## Calculated lattice parameter a and density of crystals of space group Pm-3

The following table summarizes the lattice parameter a and density of 18 crystals of space group Pm-3, as calculated with VASP 6.6.1 at the PBE level. Unlike the other columns, the mean atomic mass is determined by the composition alone and was not calculated.

```
crystal    mean atomic mass (u)  a (Å)  density (g/cm³)
GaMo6P                    84.55  4.917             9.45
BaMgPt6O8                 91.26  5.881            11.92
Nb6GaSn                   93.23  5.249             8.57
Nb6GaGe                   87.47  5.170             8.41
Nb6GaPb                  104.29  5.277             9.43
Mn6AlSi                   48.09  4.477             7.12
TiW7                     166.84  5.080            16.91
V6CoNi                    52.91  4.658             6.95
V6FePt                    69.57  4.734             8.71
V6FeAu                    69.81  4.762             8.59
Nb6AuIr                  118.33  5.192            11.23
V6AlAs                    50.94  4.773             6.23
NbW7                     172.47  5.108            17.19
Nb6AlPt                   97.44  5.186             9.28
V6SiGe                    50.80  4.733             6.37
ZnNiW6                   153.39  4.958            16.72
MgPt6PbO8                 95.62  5.850            12.69
Ta6GaPb                  170.33  5.290            15.29
```

The lattice parameter a ranges from 4.477 Å for Mn6AlSi to 5.881 Å for BaMgPt6O8. On the whole, crystals with a higher mean atomic mass are found to have a larger lattice parameter a. An exception is found for NbW7 and BaMgPt6O8. The mean atomic mass of NbW7 is higher (172.47 u against 91.26 u), yet its lattice parameter a is smaller (5.108 Å against 5.881 Å). The series Nb6GaGe 5.170 Å, Nb6GaSn 5.249 Å, Nb6GaPb 5.277 Å differs by a single element taken from successive rows of one group, and the lattice parameter a rises at every step.